**Results for films with (010) faces: work function and mean nearest-neighbour distance**

For 7 films with (010) faces, the table gives the work function and mean nearest-neighbour distance. The values come from calculations with PBE, carried out in the unnamed code.

| crystal | crystal structure | film | work function (eV) | mean nearest-neighbour distance (Å) |
|---|---|---|---|---|
| Mn2Fe3B5(010) | – | 7 Å, Mn at the surface | 4.59 | 1.934 |
| Ta3CN2(010) | Amm2 | 18.4 Å | 4.42 | 2.077 |
| Al2NiCu(010) | Cm | 8.7 Å | 4.37 | 2.458 |
| SiGe2Pb(010) | Cm | 8.4 Å | 4.56 | 2.523 |
| Al6NiAg(010) | – | 12 Å, Ni at the surface | 4.19 | 2.604 |
| BaCaZr2Si4(010) | – | 8 Å, Ba at the surface | 2.84 | 2.669 |
| Al3Ga2(010) | C2/m | 8.8 Å | 3.92 | 2.777 |

Among these crystals, Mn2Fe3B5(010) reaches the largest work function. The crystal with the smallest work function is BaCaZr2Si4(010). Where the work function is larger, the mean nearest-neighbour distance is usually smaller. The tendency does not hold for SiGe2Pb(010) and Ta3CN2(010). Although the work function is larger for SiGe2Pb(010), at 4.56 eV compared with 4.42 eV, its mean nearest-neighbour distance of 2.523 Å is larger than the 2.077 Å of Ta3CN2(010). Similar work functions need not mean similar mean nearest-neighbour distances. For Mn2Fe3B5(010) and SiGe2Pb(010) the work function is 4.59 eV and 4.56 eV, while the mean nearest-neighbour distance is 1.934 Å and 2.523 Å.